This data set lists the ionisation energy and minimum direct gap of 11 single layers. All values were calculated with PBEsol in GPAW. The calculations use structures previously relaxed with a different method, PBE.

| crystal | ionisation energy (eV) | minimum direct gap (eV) |
|---|---|---|
| MoO3 | 8.496 | 2.70 |
| SnPbO2 | 4.430 | 2.56 |
| MgPbO2 | 4.540 | 2.45 |
| MgSnP2S6 | 5.824 | 2.32 |
| YGeSbSe4 | 5.844 | 1.36 |
| Au2HgSiS4 | 5.341 | 0.99 |
| BrO3 | 8.111 | 0.93 |
| SnBiSbSe4 | 5.395 | 0.88 |
| InGeSbSe4 | 5.437 | 0.63 |
| Zr2TeSe3 | 5.716 | 0.35 |
| Hf3TiSe8 | 5.484 | 0.17 |

There is no discernible trend connecting ionisation energy with minimum direct gap in this set.